Crystals of space group C2/m: calculated mean nearest-neighbour distance, formation energy and band gap

The table lists the mean nearest-neighbour distance, formation energy and band gap of 9 crystals of space group C2/m, which we calculate with PBE+D3(BJ) in the unnamed code. Unlike the other columns, the mean atomic mass follows directly from the formula.

```
crystal    mean nearest-neighbour distance (Å)  mean atomic mass (u)  formation energy (eV/atom)  band gap (eV)
NbCl4                                   2.3791                 46.94                      −1.403            1.0
PtSnTe4                                 2.7720                137.36                      −0.244            0.0
BiSbS3                                  2.7097                 85.38                      −0.416            0.3
HfPt3Te8                                2.7275                148.71                      −0.385            0.0
NbSe2Br2                                2.5435                 82.13                      −0.871            0.6
PtSnS4                                  2.4287                 73.67                      −0.514            0.6
TaWSe4                                  2.5504                113.45                      −0.674            0.0
PtSnSe4                                 2.5634                104.95                      −0.374            0.0
Sb4As3Br3                               2.8203                 95.15                      −0.225            0.0
```

We see mean nearest-neighbour distance and formation energy move together in most rows: a crystal with a larger mean nearest-neighbour distance usually has a higher formation energy. The tendency does not hold for BiSbS3 and PtSnSe4. Although BiSbS3 has the larger mean nearest-neighbour distance of the two, 2.7097 Å against 2.5634 Å, its formation energy of −0.416 eV/atom is lower than the −0.374 eV/atom of PtSnSe4.